Work function and surface energy of films with (010) faces that contain germanium

For 13 films with (010) faces that contain germanium, the work function and surface energy were calculated with PBE in VASP, and the results are collected in the table.

```
crystal           crystal structure    film  work function (eV)  surface energy (J/m²)
Ti3CoPd2Ge3(010)               Amm2   5.7 Å                 3.9                    1.9
TiMoGe2(010)                  P-6m2   7.6 Å                 4.0                    1.6
NbIrGe(010)                    Pnma   5.9 Å                 4.6                    2.2
TiTaGe2(010)                   Amm2   7.6 Å                 3.7                    1.6
VWSi2Ge2(010)                  Cmmm   4.0 Å                 4.5                    1.7
YGe(010)                       Cmcm  10.8 Å                 2.6                    0.9
Pd2SiGe(010)                 Pmc2_1  12.6 Å                 4.3                    1.4
TiPtGe2(010)                 Pmc2_1   6.5 Å                 4.8                    1.2
ScGe(010)                      Cmcm   5.1 Å                 3.0                    1.0
PtGe2(010)                     Pnnm  12.6 Å                 4.5                    1.0
Pd2Pt4Ge3(010)                 Amm2  11.5 Å                 4.8                    1.3
WMoSi2Ge2(010)                 Cmmm   8.1 Å                 4.4                    1.6
PtGe(010)                      Pnma   7.5 Å                 4.7                    1.1
```

Taking the 4 crystals that contain platinum as a group, their mean work function is 4.7 eV. The remaining crystals average 3.9 eV. Knowing the work function of a crystal in this table says little about its surface energy.